## Density, formation energy and mean nearest-neighbour distance, computed for crystals of space group P6_3/mmc that contain carbon

This table lists density, formation energy and mean nearest-neighbour distance for 12 crystals of space group P6_3/mmc that contain carbon, all calculated with PBEsol in VASP.

```
crystal   density (g/cm³)  formation energy (eV/atom)  mean nearest-neighbour distance (Å)
Ta4Al3C6            10.17                      -0.385                                 2.09
Ti3SnC2              6.11                      -0.886                                 2.24
Ga2CS                5.87                       0.261                                 2.27
Nb2Al3C4             5.23                      -0.311                                 2.05
InCN2                4.54                       0.135                                 1.54
V2SnC                7.34                      -0.437                                 2.24
Al3BC3               3.05                       0.641                                 1.98
LiC                  1.44                       2.126                                 1.96
Ta2GaC              13.15                      -0.580                                 2.32
Ta2AlC              11.77                      -0.575                                 2.34
InC                  6.60                       1.404                                 2.22
TlCN2                6.35                       0.316                                 1.57
```

In most cases, a crystal with a larger mean nearest-neighbour distance also has a higher density. Ga2CS and Ta4Al3C6 don't follow the trend. The mean nearest-neighbour distance of Ga2CS is 2.27 Å, that of Ta4Al3C6 2.09 Å, yet Ga2CS has the lower density: 5.87 g/cm³ against 10.17 g/cm³.